### Minimum direct gap, electron affinity, mean nearest-neighbour distance and surface energy of films that contain cadmium

Here we have 13 films that contain cadmium, and for each one the table lists the minimum direct gap, electron affinity, mean nearest-neighbour distance and surface energy, all calculated with PBEsol in the unnamed plane-wave code.

| crystal | crystal structure | film | minimum direct gap (eV) | electron affinity (eV) | mean nearest-neighbour distance (Å) | surface energy (J/m²) |
|---|---|---|---|---|---|---|
| CdSiP2(110) | I-42d | 18.0 Å | 1.2 | 4.434 | 2.3074 | 0.8 |
| Cd4Se3S(010) | Cm | 6.4 Å | 1.8 | 4.071 | 2.5387 | 0.3 |
| Cd6TeS5(100) | C2 | 6.3 Å | 1.5 | 4.080 | 2.4943 | 0.4 |
| ZnCd2HgO4(11-20) | P3m1 | 6.9 Å | 0.8 | 5.009 | 2.0218 | 0.5 |
| CdPb4Te5(110) | I4/m | 21.2 Å | 0.7 | 4.126 | 3.0198 | 0.3 |
| Be3CdSeS3(11-20) | R3m | 7.2 Å | 2.3 | 3.432 | 2.1285 | 0.3 |
| MgCdHg3S5(100) | Imm2 | 4.1 Å | 1.5 | 4.211 | 2.4334 | 0.3 |
| InCdAgSe3(010) | Cm | 6.4 Å | 1.1 | 4.335 | 2.5562 | 0.4 |
| Mg2ZnCdO4(11-20) | P3m1 | 6.6 Å | 1.8 | 4.014 | 1.9407 | 1.1 |
| Mg2ZnCdSe4(100) | I-42m | 14.8 Å | 0.6 | 5.337 | 2.4574 | 1.1 |
| Ga4CdBi4S(010) | R3m | 4.4 Å | 1.2 | 3.700 | 2.5875 | 0.3 |
| CdTiO3(10-11) | R-3 | 13.0 Å | 2.9 | 3.473 | 1.9168 | 1.1 |
| Zn2Cd3Se2S3(11-20) | R3m | 6.1 Å | 1.8 | 4.003 | 2.3919 | 0.4 |

There's a trend here: go to a larger electron affinity and the minimum direct gap tends to be smaller. Take CdSiP2(110) and CdPb4Te5(110), though. The electron affinity of CdSiP2(110) is larger, 4.434 eV to 4.126 eV, but its minimum direct gap, at 1.2 eV, is larger than the 0.7 eV of CdPb4Te5(110). A pair worth pointing out is Cd4Se3S(010) and CdPb4Te5(110), whose electron affinity is nearly equal at 4.071 eV and 4.126 eV while their minimum direct gap clearly isn't, at 1.8 eV and 0.7 eV.